Surface energy, density of states near the Fermi level and work function for films with (10-10) faces that contain magnesium

The following table gives surface energy, density of states near the Fermi level and work function for 10 films with (10-10) faces that contain magnesium. These are calculated values, obtained with VASP 6.6.1 at the PBEsol level.

```
crystal         crystal structure    film  surface energy (J/m²)  DOS within 0.2 eV of the Fermi level (states/eV per atom)  work function (eV)
Sr5Mg(10-10)                  R32   4.0 Å                   0.43                                                      1.378               2.602
Li5Mg(10-10)                P-62m  18.3 Å                   0.55                                                      0.501               2.950
SrMg2(10-10)             P6_3/mmc  16.7 Å                   0.58                                                      0.837               2.847
LiMg2(10-10)                P-3m1   5.5 Å                   0.66                                                      0.555               3.622
Mg(10-10)                     hcp   5.5 Å                   0.68                                                      0.519               3.775
CaMg2(10-10)             P6_3/mmc  10.8 Å                   0.71                                                      0.842               3.147
MgAl(10-10)                  R-3m   4.4 Å                   0.89                                                      0.420               3.924
YMg2(10-10)              P6_3/mmc   5.2 Å                   0.95                                                      1.335               3.376
Mg2PtSi(10-10)           P6_3/mmc   3.7 Å                   1.39                                                      0.490               3.374
MgCo2(10-10)             P6_3/mmc   4.1 Å                   1.84                                                      1.576               3.844
```

For this set of crystals, knowing the density of states near the Fermi level gives little guide to the work function. The density of states near the Fermi level ranges from 0.420 states/eV per atom for MgAl(10-10) to 1.576 states/eV per atom for MgCo2(10-10).